This table gives the formation energy, mean nearest-neighbour distance and density of 14 crystals of space group P1. All values were calculated with PBEsol using VASP.

```
crystal,formation energy (eV/atom),mean nearest-neighbour distance (Å),density (g/cm³)
Sn4Se5S3,-0.2819,2.472,4.55
Si10Ge5Sn,0.0377,2.377,3.67
Al3GaIn6B2Sb12,0.0942,2.560,5.43
Al3GaPb2O8,-2.3378,1.845,5.71
LiZnPTe3Se,-0.2578,2.417,4.72
Sr3CaIn2Pd4,-0.6528,2.889,6.55
TaNbPN,-0.8517,2.287,9.94
Li4SiGeS6,-0.9939,2.219,2.27
Si20Ge2SnPb,0.0856,2.377,3.34
Pt8SeS7,-0.4170,2.315,11.30
SiGe3N4O2,-0.9446,1.735,4.15
AlGa6InO12,-2.0255,1.865,5.77
Zn2Cd3TeSeS3,-0.5856,2.448,5.20
Sc2Al2GaInN6,-1.0592,2.080,5.57
```

Of the crystals in the table, Al3GaIn6B2Sb12 has the highest formation energy (0.0942 eV/atom) and Al3GaPb2O8 the lowest (−2.3378 eV/atom). There is a general tendency for the formation energy to be higher when the mean nearest-neighbour distance is larger.

For Sr3CaIn2Pd4 and Si20Ge2SnPb, the trend is reversed: Sr3CaIn2Pd4 has the larger mean nearest-neighbour distance of the two (2.889 Å and 2.377 Å), but the formation energy of Sr3CaIn2Pd4 (−0.6528 eV/atom) is lower than that of Si20Ge2SnPb (0.0856 eV/atom). The mean formation energy is −1.7693 eV/atom among the 3 crystals that contain oxygen and −0.4439 eV/atom among the others.